The density and mean nearest-neighbour distance of crystals of space group Pmm2 as calculated

Calculations with r2SCAN in VASP 6.6.1 supply the density and mean nearest-neighbour distance of 14 crystals of space group Pmm2, and the table collects the results.

| crystal | density (g/cm³) | mean nearest-neighbour distance (Å) |
|---|---|---|
| In4CuAg3 | 8.6 | 2.82 |
| Cd4TeSeS2 | 5.2 | 2.61 |
| YZrHf2 | 9.1 | 3.18 |
| Ta3NbN4 | 13.5 | 2.21 |
| Hf3TiN4 | 12.0 | 2.22 |
| Si2SnC | 4.4 | 2.21 |
| AlGaAsP | 3.9 | 2.40 |
| Al3GaP4 | 2.9 | 2.33 |
| KScTi2O6 | 3.7 | 1.95 |
| HfTa2NbC4 | 12.3 | 2.24 |
| Ge5Sn3 | 5.5 | 2.56 |
| YSc3Al2N6 | 4.5 | 2.14 |
| Ta5MoN6 | 14.0 | 2.21 |
| ScCuTeS | 5.1 | 2.46 |

The density does not appear to follow the mean nearest-neighbour distance in any clear way for these crystals. Hf3TiN4 and Si2SnC have nearly the same mean nearest-neighbour distance, 2.22 Å and 2.21 Å, yet their density differs clearly, at 12.0 g/cm³ and 4.4 g/cm³ respectively. Of all the crystals in the table, YZrHf2 has the largest mean nearest-neighbour distance, at 3.18 Å, whereas KScTi2O6 has the smallest mean nearest-neighbour distance, at 1.95 Å.